Crystals of space group P-6m2 that contain selenium: volume per atom and minimum optical phonon frequency

Each of the 8 crystals of space group P-6m2 that contain selenium below appears with its volume per atom and minimum optical phonon frequency, computed with PET-OMAD-S in UPET.

| crystal | volume per atom (Å³) | min. optical phonon at Γ (cm⁻¹) |
|---|---|---|
| Cu2TeSe | 18.145 | 94 |
| Pd2TeSe | 19.542 | 84 |
| Na2LiCuSe2 | 19.719 | 63 |
| BaTaSe2 | 26.205 | -34 |
| SrTaSe2 | 25.546 | -49 |
| Cd4P2Se | 26.959 | -67 |
| LiCuAu2Se2 | 16.441 | -68 |
| LiCuAg2Se2 | 16.447 | -74 |

- For volume per atom, the extremes are Cd4P2Se with 26.959 Å³ and LiCuAu2Se2 with 16.441 Å³.
- Between minimum optical phonon frequency and volume per atom, the table shows no evident trend.
- Although the minimum optical phonon frequency of Cd4P2Se (-67 cm⁻¹) is close to that of LiCuAu2Se2 (-68 cm⁻¹), their volume per atom differs clearly, at 26.959 Å³ and 16.441 Å³.
- Split by whether they contain copper, the crystals give mean values of volume per atom of 17.688 Å³ for the 4 that do and 24.563 Å³ for those that do not.

Where a frequency below is negative, it denotes an imaginary mode, which indicates that the structure is unstable as given.